Computed band gap and lattice parameter a for a set of crystals of space group P-43m

For 10 crystals of space group P-43m, we report the band gap and lattice parameter a as obtained from calculations with rev-vdW-DF2, run in Quantum ESPRESSO. No calculation is needed for the mean atomic mass, which is obtained from the composition given by the formula.

| crystal | band gap (eV) | a (Å) | mean atomic mass (u) |
|---|---|---|---|
| HfBr4 | 3.8 | 5.74 | 100 |
| SiBr4 | 3.1 | 5.61 | 70 |
| SnCl4 | 2.6 | 5.35 | 52 |
| ZrI4 | 2.3 | 6.11 | 120 |
| GeBr4 | 1.9 | 5.63 | 78 |
| SnBr4 | 1.6 | 5.67 | 88 |
| SnI4 | 0.6 | 6.12 | 125 |
| PbBr4 | 0.2 | 5.65 | 105 |
| Ga4C | 0.0 | 4.34 | 58 |
| Ga4N | 0.0 | 4.39 | 59 |

Across the table, crystals with a higher mean atomic mass tend to have a larger lattice parameter a as well, although the trend is not strict. One departure from this trend is PbBr4: its mean atomic mass of 105 u is higher than that of HfBr4 (100 u), yet its lattice parameter a, 5.65 Å, is smaller than the 5.74 Å of HfBr4. In the series SiBr4 5.61 Å, GeBr4 5.63 Å, SnBr4 5.67 Å, PbBr4 5.65 Å, where only one element changes as it moves down its group, the lattice parameter a does not change in one direction throughout. Of all entries, SnI4 has the largest lattice parameter a, at 6.12 Å, while Ga4C has the smallest lattice parameter a, at 4.34 Å.